For 9 crystals of three elements, the table gives the mean nearest-neighbour distance and c-axis Drude plasma energy. These are calculated values, obtained with r2SCAN in the unnamed plane-wave code. The mean atomic mass in the table is taken from the formula, not from the calculations.

```
crystal	structure	mean atomic mass (u)	mean nearest-neighbour distance (Å)	c-axis Drude plasma energy (eV)
LuAuSn	P6_3mc	163.5	2.832	1.2
YTiGe	P4/nmm	69.8	2.823	1.9
ZrTaSi	P4/nmm	100.1	2.744	2.7
AlCuPt2	P3m1	120.2	2.561	3.4
ZrMoC2	P-6m2	52.8	2.220	3.8
TaAlC2	R-3m	58.0	2.180	4.4
MoSiC2	P-4m2	37.0	1.940	4.8
TaNbRu2	P4/mmm	119.0	2.708	5.2
VWN2	P-6m2	65.7	2.117	5.6
```

By and large, the c-axis Drude plasma energy and the mean nearest-neighbour distance move in opposite directions here: where the c-axis Drude plasma energy is higher, the mean nearest-neighbour distance is usually smaller. Compare TaNbRu2 with ZrMoC2. The c-axis Drude plasma energy is 5.2 eV for TaNbRu2 and 3.8 eV for ZrMoC2, so TaNbRu2 has the higher c-axis Drude plasma energy. Even so, its mean nearest-neighbour distance is larger: 2.708 Å against 2.220 Å.